For 12 crystals that contain silver we calculated the mean nearest-neighbour distance and formation energy with PBEsol, using VASP 6.6.1. The results are collected in the table below.

```
crystal        structure  mean nearest-neighbour distance (Å)  formation energy (eV/atom)
Ag3PO3               R3c                                1.910                      -0.861
Sc3AgIr2           P-3m1                                2.791                      -0.783
Mg4AgAu3           Im-3m                                2.822                      -0.522
K4AgAuAs2           C2/m                                2.935                      -0.431
Ag2AuCl3           P-3m1                                2.721                      -0.196
LiLa3Ag4           Im-3m                                3.174                      -0.153
Ti4Cu3Ag            Amm2                                2.594                      -0.113
AgAu2Sn            F-43m                                2.889                      -0.037
Ni2AgAuPd2Sn2       P3m1                                2.504                      -0.015
Li3Nd2Ag            R-3m                                2.966                       0.008
Ga3AgSn              R3m                                2.734                       0.032
TlAg3              Fm-3m                                2.890                       0.097
```

No clear relationship between the formation energy and the mean nearest-neighbour distance is apparent in this table. The largest mean nearest-neighbour distance in the table is that of LiLa3Ag4 (3.174 Å), and the smallest is that of Ag3PO3 (1.910 Å).